I ran PBEsol calculations in the unnamed code for 17 crystals of three elements and collected their band gaps in the table below. Unlike the calculated columns, the mean atomic mass needs nothing beyond the formula.

```
crystal,structure,band gap (eV),mean atomic mass (u)
V4GaS8,F-43m,0.00,41
YRu3Si2,P6/mmm,0.00,75
Cr2GaC,P6_3/mmc,0.00,46
ZrTi15C16,Im-3m,0.00,31
GaSbAs2,P-4m2,0.00,85
NbZn3Ga3,R-3m,0.00,71
CrOBr,Pmmn,0.38,49
Sc2CoO4,I-4,0.53,30
RbNiBr3,P6_3/mmc,0.54,77
Na3SbSe4,I-43m,1.15,63
Cs2PtC2,P-3m1,1.15,97
YWN3,R3c,1.52,63
PbTiO3,P4mm,1.70,61
Hf2N2O,C2/m,1.91,80
LaCuO2,R-3m,2.38,59
Hf6Al2O15,P2,4.04,59
BaSO4,F-43m,4.53,39
```

Knowing the band gap of a crystal in this set tells me little about its mean atomic mass. Mean band gap: 2.21 eV for the 7 crystals that contain oxygen, 0.44 eV for the others.